# Point defects in crystals that contain oxygen: outward shift of the neighbours, defect formation energy and maximum shift of a host atom

For this report, the outward shift of the neighbours, defect formation energy and maximum shift of a host atom of 12 point defects in crystals that contain oxygen were calculated with SevenNet-l3i5 using SevenNet 0.13.0, and the results are collected in the following table.

| crystal | crystal structure | defect | mean outward shift of neighbours (Å) | defect formation energy (eV) | max. shift of a host atom (Å) |
|---|---|---|---|---|---|
| Ge3PbO8 | Immm | O vacancy (site 1 of 3), cell of 23 atoms | −0.018 | 1.6 | 0.91 |
| Hf3TiO8 | I-42m | Hf vacancy (8-fold site), cell of 23 atoms | 0.231 | 16.2 | 0.53 |
| ZnGaTlO4 | R3m | O vacancy (next to 1 Ga), cell of 27 atoms | 0.276 | 2.5 | 0.40 |
| Li2SiO3 | Cmc2_1 | O vacancy (4-fold site), cell of 35 atoms | −0.228 | 6.0 | 0.34 |
| BaNaCeAsO6 | F-43m | Ce-on-Ba antisite, cell of 40 atoms | −0.097 | −0.9 | 0.33 |
| Hf2SiGeO8 | I-4 | O vacancy (next to 1 Ge), cell of 23 atoms | −0.331 | 3.8 | 0.33 |
| TiCd2SnO6 | R3 | Ti vacancy, cell of 39 atoms | 0.269 | 13.9 | 0.33 |
| YNbO4 | P2/c | Y-on-Nb antisite, cell of 24 atoms | 0.256 | 3.2 | 0.32 |
| La2LuYO6 | Pm | O vacancy (next to 1 La, 2 Lu and 1 Y), cell of 29 atoms | 0.159 | 6.6 | 0.29 |
| Ti3NbO8 | Cmmm | Ti vacancy (site 2 of 2), cell of 23 atoms | 0.154 | 8.8 | 0.21 |
| SrTiO3 | cubic perovskite | O vacancy, cell of 39 atoms | 0.095 | 5.0 | 0.12 |
| K2TaNbO6 | Fm-3m | O vacancy, cell of 29 atoms | 0.085 | 5.3 | 0.12 |

In this table, the maximum shift of a host atom and the defect formation energy do not seem to be related in any clear way.

The defect energies refer to neutral defects, where atoms are exchanged with the pure elements.